# Crystals of four elements: volume per atom, formation energy and density

We calculated the volume per atom, formation energy and density of 16 crystals of four elements with MACE-MPA-0+D3(BJ), using MACE, and the results are listed below. The mean atomic mass does not come out of the calculations but follows from the chemical formula.

| crystal | structure | mean atomic mass (u) | volume per atom (Å³) | formation energy (eV/atom) | density (g/cm³) |
|---|---|---|---|---|---|
| ZnAl2SiO6 | P-3m1 | 24.34 | 10.2 | −2.54 | 4.0 |
| Zr2Si3GeO12 | P2 | 29.52 | 14.7 | −2.89 | 3.3 |
| Sr2GaSbO6 | I4/m | 46.27 | 12.4 | −2.51 | 6.2 |
| Tl8TeSe4S3 | P3m1 | 135.92 | 31.0 | −0.13 | 7.3 |
| MgCdSeS | P3m1 | 61.94 | 25.7 | −0.99 | 4.0 |
| Sr2ZrHfO6 | P4/mcc | 54.09 | 13.9 | −3.56 | 6.4 |
| AgAuI2O8 | R3m | 57.22 | 32.6 | −0.13 | 2.9 |
| Ba2ZrTiO6 | P4mm | 50.97 | 14.2 | −3.39 | 6.0 |
| CsLaZr2O6 | Amm2 | 55.03 | 14.9 | −3.33 | 6.1 |
| HfPtSe2S2 | Pm | 99.27 | 21.6 | −0.88 | 7.6 |
| BaSc2TiO6 | R32 | 37.11 | 13.3 | −3.23 | 4.6 |
| HfTiSi2O8 | Immm | 34.21 | 9.6 | −3.10 | 5.9 |
| ZnAl2SiN4 | Pm | 25.43 | 10.5 | −1.18 | 4.0 |
| ZrHfTi2Se8 | Pm | 83.10 | 21.2 | −1.15 | 6.5 |
| Ba2LaTaO6 | C2/m | 69.05 | 16.3 | −3.33 | 7.0 |
| LaSc3B4O12 | R32 | 25.45 | 11.2 | −3.26 | 3.8 |

Crystals with a larger volume per atom tend to have a higher mean atomic mass as well, though not in every case. Compare Zr2Si3GeO12 with Sr2GaSbO6: Zr2Si3GeO12 has a larger volume per atom (14.7 Å³ versus 12.4 Å³), and still its mean atomic mass of 29.52 u is lower than the 46.27 u of Sr2GaSbO6. Averaged over the 3 crystals that contain sulfur, the volume per atom is 26.1 Å³, compared with 15.0 Å³ for the rest.